**Density and effective hole mass of crystals that contain tin**

For 10 crystals that contain tin, the table reports the density and effective hole mass, computed at the PBEsol level in VASP.

| crystal | structure | density (g/cm³) | hole mass (mₑ) |
|---|---|---|---|
| CsRbSn2Cl6 | P4/mmm | 3.342 | 0.059 |
| Mg2SnF6 | P-62m | 3.833 | 2.877 |
| K2SnO3 | Pnma | 3.896 | 3.370 |
| ZnSnBr6 | R-3 | 5.043 | 0.492 |
| Ti2GeSnO6 | Fm-3m | 5.481 | 0.381 |
| In4SiSnO10 | Amm2 | 6.003 | 2.801 |
| SiGeSn2O8 | Pmmn | 6.203 | 1.391 |
| SiGeSn2O8 | Cmm2 | 6.241 | 1.472 |
| WSn2O5 | C2/m | 6.322 | 1.766 |
| Cd4Si2GeSnN8 | P1 | 6.461 | 1.204 |

The density ranges from 3.342 g/cm³ for CsRbSn2Cl6 to 6.461 g/cm³ for Cd4Si2GeSnN8. The values of the density and of the effective hole mass appear unrelated across these crystals. The mean density is 6.227 g/cm³ for the 4 crystals that contain silicon and 4.653 g/cm³ for the rest of the table.